**Comparing outward shift of the neighbours, defect formation energy and maximum shift of a host atom among ruthenium vacancies**

For 14 ruthenium vacancies, we collect here the outward shift of the neighbours, defect formation energy and maximum shift of a host atom as calculated with SevenNet-l3i5 using SevenNet.

| crystal | crystal structure | defect | mean outward shift of neighbours (Å) | defect formation energy (eV) | max. shift of a host atom (Å) |
|---|---|---|---|---|---|
| RuO2 | P4_2/mnm | Ru vacancy, cell of 23 atoms | 0.1 | 0.2 | 0.20 |
| RuC2 | Pmmn | Ru vacancy, cell of 23 atoms | 0.1 | 0.9 | 0.11 |
| Al2NiRu | Heusler | Ru vacancy, cell of 31 atoms | 0.0 | 0.9 | 0.01 |
| BaSrRu2O6 | Imm2 | Ru vacancy, cell of 29 atoms | 0.2 | 1.0 | 0.24 |
| Al6CuRu5 | Cmmm | Ru vacancy (site 2 of 3), cell of 23 atoms | 0.0 | 1.1 | 0.10 |
| Al2CoRu | P4/mmm | Ru vacancy, cell of 31 atoms | 0.0 | 1.1 | 0.02 |
| ScRu2 | P6_3/mmc | Ru vacancy (site 1 of 2), cell of 35 atoms | −0.1 | 1.4 | 0.12 |
| Ru | hcp | Ru vacancy, cell of 35 atoms | 0.0 | 1.6 | 0.07 |
| RuSi | CsCl type | Ru vacancy, cell of 31 atoms | 0.0 | 1.6 | 0.02 |
| LaRu2Si2 | I4/mmm | Ru vacancy, cell of 24 atoms | 0.0 | 1.8 | 0.05 |
| Ta4Ru3W | I4/mmm | Ru vacancy (14-fold site), cell of 31 atoms | 0.0 | 1.8 | 0.11 |
| PdRuSi4 | R-3m | Ru vacancy, cell of 23 atoms | −0.2 | 1.8 | 1.52 |
| RuMo | WC type | Ru vacancy, cell of 35 atoms | 0.0 | 2.1 | 0.13 |
| TiRu | CsCl type | Ru vacancy, cell of 31 atoms | 0.0 | 2.6 | 0.03 |

Among these crystals, the Ru vacancy in PdRuSi4 has the largest maximum shift of a host atom at 1.52 Å, while the Ru vacancy in Al2NiRu has the smallest at 0.01 Å. Within this table, the outward shift of the neighbours and the maximum shift of a host atom show no clear relation to each other.

Defect energies are given for neutral defects, with atoms exchanged with the pure elements.